Calculations with r2SCAN+D3(BJ) in GPAW 26.7.0 gave the minimum direct gaps of 9 crystals that contain indium, which are collected in the table. Before these calculations, the structures were relaxed with PBEsol, which is not the method used here. Mean atomic masses follow from the formulas alone and are not part of the computed results.

| crystal | structure | mean atomic mass (u) | minimum direct gap (eV) |
|---|---|---|---|
| In4N3F3 | C2 | 55.83 | 0.324 |
| AlInP2 | P-4m2 | 50.94 | 2.134 |
| RbInH4 | I-4m2 | 34.05 | 3.892 |
| Al2In2AsP3 | Pm | 56.43 | 1.430 |
| In4As3P | Pmm2 | 89.38 | 0.323 |
| In2AsP | P3m1 | 83.88 | 0.579 |
| Ga3InN4 | Cm | 47.50 | 1.477 |
| Ga2In2AsP3 | Pm | 67.12 | 0.689 |
| GaInP2 | P-4m2 | 61.62 | 1.442 |

As a tendency, the crystals whose mean atomic mass is higher show a smaller minimum direct gap. Ga2In2AsP3 and In4N3F3 do not follow the tendency. The mean atomic mass is 67.12 u for Ga2In2AsP3 and 55.83 u for In4N3F3, so higher for Ga2In2AsP3, while the minimum direct gap of Ga2In2AsP3 (0.689 eV) is larger than that of In4N3F3 (0.324 eV). A mean minimum direct gap of 0.755 eV is found for the 4 crystals that contain arsenic, and one of 1.854 eV for the others. Of all entries, RbInH4 has the largest minimum direct gap (3.892 eV) and In4As3P the smallest (0.323 eV).